### Computed values of Poisson's ratio and effective hole mass for crystals that contain antimony

We start with 14 crystals that contain antimony. Their Poisson's ratio and effective hole mass were calculated with PBE+D3(BJ) in VASP 6.6.1, and the table shows the results.

| crystal | Poisson's ratio | hole mass (mₑ) |
|---|---|---|
| Sb2TeSeS (P2/m) | 0.235 | 0.2 |
| Al4Sb3As (P-43m) | 0.271 | 0.2 |
| Al2SbAs (P-4m2) | 0.270 | 0.2 |
| Sb2TeSeS (Pm) | 0.234 | 0.2 |
| Sb2TeSeS (R3m) | 0.241 | 0.2 |
| InSbSe3 (R3m) | 0.303 | 0.4 |
| Sb2S3 (P-3m1) | 0.284 | 0.7 |
| TlSbO2 (P4mm) | 0.238 | 0.8 |
| GaSbI3Cl3 (P3) | 0.283 | 1.0 |
| BiSbBr2O2 (Imma) | 0.250 | 1.3 |
| BiSbI6 (R3) | 0.254 | 1.4 |
| BiSbI3Cl3 (P3) | 0.269 | 1.6 |
| BiSbBr6 (C2) | 0.284 | 2.1 |
| Bi3SbBr4O4 (I4mm) | 0.237 | 2.8 |

The Poisson's ratio ranges from 0.234 for Sb2TeSeS (Pm) up to 0.303 for InSbSe3. There is no obvious tendency connecting effective hole mass and Poisson's ratio in this table, so one cannot be used to guess the other. Averaged over the 3 crystals that contain tellurium, the Poisson's ratio is 0.237. For the remaining crystals the average is 0.268. A word of caution: calculations like these say nothing about whether every crystal here can be made, and some of them are known only on paper.